### Table of densities of states near the Fermi level for crystals of three elements

For 8 crystals of three elements, the densities of states near the Fermi level were calculated with LDA in Quantum ESPRESSO and collected in the table below. The crystal structures had been relaxed with PBE+D3(BJ) before these calculations. Unlike the other columns, the mean atomic mass came directly from the formula of each crystal.

| crystal | structure | DOS within 0.2 eV of the Fermi level (states/eV per atom) | mean atomic mass (u) |
|---|---|---|---|
| Hg2PI | P3m1 | 0.08 | 140 |
| TaWSe4 | P-6m2 | 0.44 | 113 |
| Nb2Te3Se | P3m1 | 1.04 | 108 |
| ZrPtSe4 | P-3m1 | 0.19 | 100 |
| ReMoSe4 | Cm | 0.41 | 100 |
| Nb2SeS3 | R3m | 0.88 | 60 |
| NbWO4 | Cm | 0.34 | 57 |
| B4AsN3 | Pmm2 | 0.06 | 20 |

Knowing the mean atomic mass of a crystal here gave no clear indication of its density of states near the Fermi level. The density of states near the Fermi level was highest for Nb2Te3Se and lowest for B4AsN3, with values of 1.04 states/eV per atom and 0.06 states/eV per atom. Of the crystals in the table, 3 contain niobium. Their mean density of states near the Fermi level was 0.75 states/eV per atom, against 0.24 states/eV per atom for the others.